**Density and volume per atom of crystals of space group I4/mmm that contain aluminium**

This record gives calculated density and volume per atom for 12 crystals of space group I4/mmm that contain aluminium. The calculations were run in VASP 6.6.1 with AM05.

| crystal | density (g/cm³) | volume per atom (Å³) |
|---|---|---|
| Cr2Al | 5.96 | 12.166 |
| Sc2AlC2 | 3.48 | 13.436 |
| V2Al | 5.17 | 13.810 |
| AlRe2 | 15.76 | 14.031 |
| VAl3 | 3.80 | 14.400 |
| Al3Cu | 4.07 | 14.756 |
| TiAl3 | 3.44 | 15.547 |
| Ti3Al4 | 3.74 | 15.950 |
| AlAu2 | 14.52 | 16.047 |
| Al3Ag | 4.79 | 16.376 |
| HfAl3 | 6.44 | 16.733 |
| ZrAl3 | 4.20 | 17.018 |

Sorting the entries by volume per atom did not bring any order into the density. The densities in this record followed from one relation: mean atomic mass in u, divided by volume per atom in Å³, times 1.6605, gives g/cm³. Of all entries, ZrAl3 had the largest volume per atom (17.018 Å³) and Cr2Al the smallest (12.166 Å³).